Here we look at 8 films with (010) faces that contain tin. For each of them the table gives the surface energy, mean nearest-neighbour distance and work function, calculated with PBEsol in Quantum ESPRESSO.

```
crystal       crystal structure    film  surface energy (J/m²)  mean nearest-neighbour distance (Å)  work function (eV)
AuPdSn8(010)               C222   5.8 Å                  0.387                               2.7525                 4.2
Ba2Sn(010)                 Pnma   8.3 Å                  0.552                               3.3777                 2.7
Cu2AuSn(010)               Cmcm   9.6 Å                  0.908                               2.6449                 4.6
CuAuSn2(010)               Imm2   5.2 Å                  1.130                               2.6358                 4.4
Cu2PdSn(010)             P2_1/m   8.8 Å                  1.147                               2.6143                 4.7
Sn3PbO8(010)               Cmmm   3.4 Å                  1.348                               2.0381                 6.3
AuSn4(010)                 Ccce  11.8 Å                  0.458                               2.8337                 4.1
Cu2SnS3(010)                 Cc   5.7 Å                  0.488                               2.2688                 5.0
```

If we compare the work function with the mean nearest-neighbour distance, we see a general tendency for a larger work function to come with a smaller mean nearest-neighbour distance. Cu2AuSn(010) and CuAuSn2(010) are one example that goes against this tendency. Cu2AuSn(010) has the larger work function (4.6 eV against 4.4 eV), but its mean nearest-neighbour distance is larger: 2.6449 Å against 2.6358 Å. Of all the crystals listed, Ba2Sn(010) has the largest mean nearest-neighbour distance, at 3.3777 Å. The smallest mean nearest-neighbour distance belongs to Sn3PbO8(010), at 2.0381 Å.